**Maximum atomic spin moment, formation energy and volume per atom of crystals of space group Immm**

Using VASP with PBE, I calculated the maximum atomic spin moment, formation energy and volume per atom of 8 crystals of space group Immm, as listed below. The mean atomic mass was derived from the formula rather than from the runs.

| crystal | max. spin moment of an atom (μB) | formation energy (eV/atom) | volume per atom (Å³) | mean atomic mass (u) |
|---|---|---|---|---|
| La9Mn8Fe2As10 | 3.1 | -0.66 | 20.54 | 88.0 |
| SrCa2Cr6Ge6 | 2.7 | -0.19 | 18.70 | 61.0 |
| Sc6Mn6Ga16Os | 2.7 | -0.30 | 16.51 | 65.7 |
| Sc5Mn4Si6 | 2.3 | -0.63 | 16.14 | 40.9 |
| ZrCrGe2 | 0.2 | -0.46 | 16.06 | 72.1 |
| Ti3Al4Fe4 | 0.0 | -0.16 | 14.09 | 43.2 |
| ScAl6Ni6 | 0.0 | -0.60 | 13.25 | 43.0 |
| Sc3Ni4Si2Ge2 | 0.0 | -0.82 | 14.68 | 51.9 |

- There was a general tendency for a larger volume per atom to go with a larger maximum atomic spin moment.
- I split the table into the 3 crystals that contain manganese and the remainder. The mean maximum atomic spin moment was 2.7 μB for the first group and 0.6 μB for the second.
- Similar volume per atom did not mean similar maximum atomic spin moment here: Sc5Mn4Si6 and ZrCrGe2 had 16.14 Å³ and 16.06 Å³, but 2.3 μB and 0.2 μB.